### Crystals that contain gallium: mean nearest-neighbour distance, shear modulus and density

This table covers 17 crystals that contain gallium. It gives their mean nearest-neighbour distance, shear modulus and density, calculated with MACE-MPA-0+D3(BJ). The program was MACE. The mean atomic mass is not a calculated result. It follows from the formula. Some of these crystals exist only as calculations. Whether all of them can be made is not shown here.

```
crystal,structure,mean nearest-neighbour distance (Å),shear modulus (GPa),mean atomic mass (u),density (g/cm³)
Al4GaP5,Imm2,2.36,43.0,33.25,2.737
Ga2SeS4,C2/m,2.29,15.1,49.52,3.671
GaS,R-3m,2.34,25.0,50.89,3.830
Al2Ga9InSe3S9,P31m,2.37,22.6,55.07,3.929
Y2GaInS6,P-6m2,2.51,16.8,55.47,3.944
AlGa9In2Se3S9,P31m,2.38,22.1,58.73,4.119
GaCuS2,R-3m,2.19,21.0,49.35,4.351
Sc4Al2GaInO12,R3,1.96,89.0,30.52,4.737
Al5GaIn2O12,P1,1.83,74.3,31.31,4.787
YAlGaN3,Cm,1.96,66.3,37.94,4.943
YAlGaN3,P2_1,1.96,67.4,37.94,4.948
VGaO4,Cmmm,1.90,85.0,30.78,5.051
YGaN2,P-4m2,2.07,26.2,46.66,5.310
GaInAsN,Cm,2.14,19.0,68.37,5.683
Zn2AlGa2InO8,Cm,1.95,60.0,38.57,5.756
YGaCO,P6_3mc,2.05,71.0,46.66,5.782
ScGaIn2O6,R3,2.05,69.8,44.03,6.164
```

As a rule, the mean atomic mass is lower where the shear modulus is higher. The rule is not strict. Compare YGaCO and Al4GaP5. The shear modulus of YGaCO is higher: 71.0 GPa against 43.0 GPa. But its mean atomic mass is higher: 46.66 u against 33.25 u. AlGa9In2Se3S9 and Ga2SeS4 form a further exception. With 22.1 GPa, AlGa9In2Se3S9 has a higher shear modulus than Ga2SeS4 with 15.1 GPa. But the mean atomic mass of AlGa9In2Se3S9 is higher: 58.73 u for AlGa9In2Se3S9, 49.52 u for Ga2SeS4. Crystals that contain oxygen: 6 entries, mean shear modulus 74.8 GPa. All others: mean shear modulus 31.3 GPa. The highest shear modulus belongs to Sc4Al2GaInO12, at 89.0 GPa. The lowest shear modulus belongs to Ga2SeS4, at 15.1 GPa.